Using VASP at the PBEsol level, we calculated the maximum zone-centre phonon frequency without LO shift and Poisson's ratio of 12 crystals of three elements. The table summarizes the results. Unlike the other columns, the mean atomic mass comes directly from the formula, not from the calculations.

```
crystal,structure,"max. phonon at Γ, no LO shift (cm⁻¹)",Poisson's ratio,mean atomic mass (u)
YInPd2,Heusler,174.80,0.3681,104.14
TiTaCu,P4/nmm,258.09,0.3197,97.45
InAlSb2,I-42d,310.52,0.2809,96.33
KInSn,half-Heusler,166.03,0.2618,90.88
Ta5NbN6,P-62m,711.44,0.2537,90.14
HfAl2Ru,F-43m,339.39,0.3971,83.38
Ru2SiGe,P2_1,427.94,0.2976,75.71
LuTaO4,Cmmm,815.32,0.3045,69.99
GaBiO3,P6_3/mmc,675.38,0.3663,65.34
ScIn2N3,Immm,518.91,0.2651,52.77
B2TeC,I-42d,872.30,0.1774,40.31
Li9P2N,R-3m,668.68,0.2821,11.53
```

A higher maximum zone-centre phonon frequency without LO shift mostly goes with a lower mean atomic mass. Ta5NbN6 departs from this trend: its maximum zone-centre phonon frequency without LO shift of 711.44 cm⁻¹ exceeds the 518.91 cm⁻¹ of ScIn2N3, yet its mean atomic mass of 90.14 u is higher than the 52.77 u of ScIn2N3. GaBiO3 (maximum zone-centre phonon frequency without LO shift 675.38 cm⁻¹, mean atomic mass 65.34 u) and Li9P2N (maximum zone-centre phonon frequency without LO shift 668.68 cm⁻¹, mean atomic mass 11.53 u) match in maximum zone-centre phonon frequency without LO shift but not in mean atomic mass.